Table of volume per atom, density and formation energy for crystals of space group P2/m

This table covers volume per atom, density and formation energy for 11 crystals of space group P2/m. The numbers come from calculations. They were run in VASP 6.6.1 with r2SCAN. The mean atomic mass is not a calculated result. It follows from the formula.

| crystal | mean atomic mass (u) | volume per atom (Å³) | density (g/cm³) | formation energy (eV/atom) |
|---|---|---|---|---|
| Sc4Sb2AsP | 66.2 | 22.4 | 4.89 | −1.361 |
| CuAu3Sn2Sb2 | 141.9 | 22.4 | 10.54 | −0.049 |
| NbVMo2Se8 | 80.6 | 20.2 | 6.64 | −0.555 |
| Al6Cu2Ir | 53.5 | 16.3 | 5.43 | −0.295 |
| Sc4S3O3 | 32.4 | 15.8 | 3.40 | −2.682 |
| Al7Co3Ni2Pt2 | 62.4 | 12.5 | 8.31 | −0.743 |
| Sc5InN6 | 35.3 | 11.7 | 5.02 | −1.819 |
| Zr3SiO8 | 35.8 | 11.6 | 5.12 | −3.405 |
| TaNbC2 | 74.5 | 11.2 | 11.04 | −0.719 |
| YSc2Al3N6 | 28.7 | 11.0 | 4.34 | −1.531 |
| V6CN5 | 32.3 | 8.7 | 6.16 | −1.093 |

The mean atomic mass tends to follow the volume per atom. Crystals whose volume per atom is larger mostly have a mean atomic mass that is higher. Not every pair fits. Sc4S3O3 has the larger volume per atom, 15.8 Å³ compared with 11.2 Å³ for TaNbC2. Its mean atomic mass, 32.4 u, is lower than the 74.5 u of TaNbC2. Split the table into two groups. The 3 crystals that contain nitrogen have a mean volume per atom of 10.5 Å³. The rest average 16.6 Å³.